Calculated density, effective electron mass and mean nearest-neighbour distance of crystals of space group Pm

The table below lists the density, effective electron mass and mean nearest-neighbour distance of 13 crystals of space group Pm, all calculated with r2SCAN in VASP.

| crystal | density (g/cm³) | electron mass (mₑ) | mean nearest-neighbour distance (Å) |
|---|---|---|---|
| Sc3Al3B2N8 | 3.4 | 0.433 | 1.785 |
| HfZnAl2N4 | 6.2 | 0.333 | 1.918 |
| ScAlGa2N4 | 4.7 | 0.285 | 1.932 |
| MgZnGa2In2O8 | 6.0 | 0.247 | 1.984 |
| Hf2TiPb3O9 | 9.5 | 1.331 | 2.058 |
| Ca2ZrSnO6 | 4.7 | 0.366 | 2.099 |
| Al3BAs2P2 | 3.3 | 0.360 | 2.225 |
| Y2ScIn5N8 | 7.2 | 0.147 | 2.315 |
| MgZn3SeS3 | 3.9 | 0.201 | 2.366 |
| Zn4Cd4Te5Se3 | 5.6 | 0.103 | 2.591 |
| Cd4TeSe2S | 5.4 | 0.106 | 2.631 |
| Cd4Te2SeS | 5.5 | 0.103 | 2.652 |
| Bi5Sb3Te12 | 6.7 | 0.278 | 2.933 |

The density ranges from 3.3 g/cm³ for Al3BAs2P2 up to 9.5 g/cm³ for Hf2TiPb3O9. The mean nearest-neighbour distance and the density show no clear relation to each other in this table.